Ionisation energy, electron affinity and band gap across films with (001) faces

For 16 films with (001) faces, the ionisation energy, electron affinity and band gap were calculated with PBE0@PBE, using GPAW. The results are collected in the table that follows. Before these calculations, the structures were relaxed with a different method, r2SCAN.

\begin{tabular}{lrrrrr}
\hline
crystal & crystal structure & film & ionisation energy (eV) & electron affinity (eV) & band gap (eV) \\
\hline
NaIO4(001) & I4\_1/a & 11.7 Å & 9.94 & 4.87 & 5.1 \\
SiGeO4(001) & P-42\_1m & 11.2 Å & 8.13 & 4.42 & 3.7 \\
TaNO(001) & P2\_1/c & 10.3 Å & 8.03 & 4.18 & 3.8 \\
AgCl(001) & rock salt & 13.6 Å & 7.01 & 3.78 & 3.2 \\
SiO2(001) & C2/c & 10.3 Å & 8.46 & 3.72 & 4.7 \\
PbSe(001) & rock salt & 9.3 Å & 5.11 & 3.25 & 1.9 \\
Ge(001) & diamond & 7.1 Å, H-capped & 5.67 & 2.61 & 3.1 \\
HfO2(001) & Pbca & 15.2 Å & 8.81 & 2.52 & 6.3 \\
Hf2N2O(001) & C2/c & 9.6 Å & 3.75 & 1.34 & 2.4 \\
Al2Si2O7(001) & C2/c & 8.8 Å & 8.39 & 1.20 & 7.2 \\
LiH(001) & rock salt & 22.1 Å & 5.07 & 1.18 & 3.9 \\
Li4HN(001) & I4\_1/a & 9.8 Å & 3.59 & 1.04 & 2.6 \\
NaCl(001) & rock salt & 14.0 Å & 8.14 & 0.97 & 7.2 \\
BaCl2(001) & Pnma & 18.7 Å & 7.96 & 0.84 & 7.1 \\
LaLuO3(001) & P2\_1/m & 13.3 Å & 5.67 & 0.75 & 4.9 \\
C(001) & Ia-3 & 8.9 Å, H-capped & 4.40 & 0.47 & 3.9 \\
\hline
\end{tabular}

For the 3 members of the table that contain nitrogen, the mean band gap comes to 2.9 eV. The other crystals reach a mean of 4.8 eV. There is a general tendency for the ionisation energy to be higher where the band gap is larger. One departure from the rule concerns LaLuO3(001) and SiGeO4(001). Although LaLuO3(001) has the larger band gap (4.9 eV, compared with 3.7 eV), its ionisation energy of 5.67 eV is lower than the 8.13 eV of SiGeO4(001). A further departure from the trend concerns BaCl2(001) and SiO2(001). Although the band gap of BaCl2(001) is larger, at 7.1 eV compared with 4.7 eV, its ionisation energy is lower, with 7.96 eV against 8.46 eV for SiO2(001).